Computed values of mean nearest-neighbour distance and formation energy for crystals of space group Cmm2

VASP 6.6.1 calculations at the PBE level were carried out for 12 crystals of space group Cmm2, and the resulting mean nearest-neighbour distance and formation energy are tabulated below.

```
crystal,mean nearest-neighbour distance (Å),formation energy (eV/atom)
Hf2TiSiO8,1.9075,-3.1026
Ti2NbVO8,1.9647,-2.7747
TiGeSn2O8,1.9690,-1.9658
TiTa2NbO8,1.9899,-2.7294
HfGeSn2O8,2.0000,-2.0903
ZrGeSn2O8,2.0022,-2.0515
Si5Sn2C,2.2243,0.3513
Ta2Nb2C3N,2.2520,-0.4710
TaCu3Se2S2,2.3680,-0.5753
Li3NbTe2S2,2.4510,-0.8606
MgCd3Se2S2,2.5479,-0.7970
Ta3NbWMo3,2.7717,-0.0835
```

The formation energy ranges from −3.1026 eV/atom for Hf2TiSiO8 to 0.3513 eV/atom for Si5Sn2C. Crystals with a larger mean nearest-neighbour distance tend to have a higher formation energy as well.

Against this trend, the formation energy of MgCd3Se2S2 (−0.7970 eV/atom) is lower than that of Si5Sn2C (0.3513 eV/atom), even though the mean nearest-neighbour distance of MgCd3Se2S2 (2.5479 Å) is larger than that of Si5Sn2C (2.2243 Å). For the 6 crystals that contain oxygen, the formation energy averages −2.4524 eV/atom, whereas the remaining crystals average −0.4060 eV/atom. Some of these crystals exist only on paper, and calculations of this kind do not show whether all of them can be made.